**Density and volume per atom of crystals of space group R3m**

We calculated the density and volume per atom of 8 crystals of space group R3m with MACE-MPA-0, using MACE 0.3.16. The results are shown in the table below. We should keep in mind that the mean atomic mass is not a calculated result. It is simply read off from the formula.

```
crystal	density (g/cm³)	mean atomic mass (u)	volume per atom (Å³)
Al2Ga3Sb5	4.851	87.19	29.8
Mg4PbTe4Se	4.207	89.38	35.3
MgZnIN	5.487	57.65	17.4
BiFeO3	7.582	62.56	13.7
SiC	3.149	20.05	10.6
GaIn4As3P2	4.946	81.57	27.4
Ga2In3Sb4P	5.286	100.19	31.5
Mn2SbAsO6	4.958	40.26	13.5
```

In this table, a larger volume per atom mostly comes with a higher mean atomic mass. We should read this as a tendency, since not every pair of crystals follows it. Mg4PbTe4Se does not follow this pattern. Its volume per atom of 35.3 Å³ is larger than the 31.5 Å³ of Ga2In3Sb4P, yet its mean atomic mass, 89.38 u, is lower than that of Ga2In3Sb4P (100.19 u). It helps to compare groups. Among the 3 crystals that contain gallium, the volume per atom averages 29.6 Å³, whereas the remaining crystals average 18.1 Å³.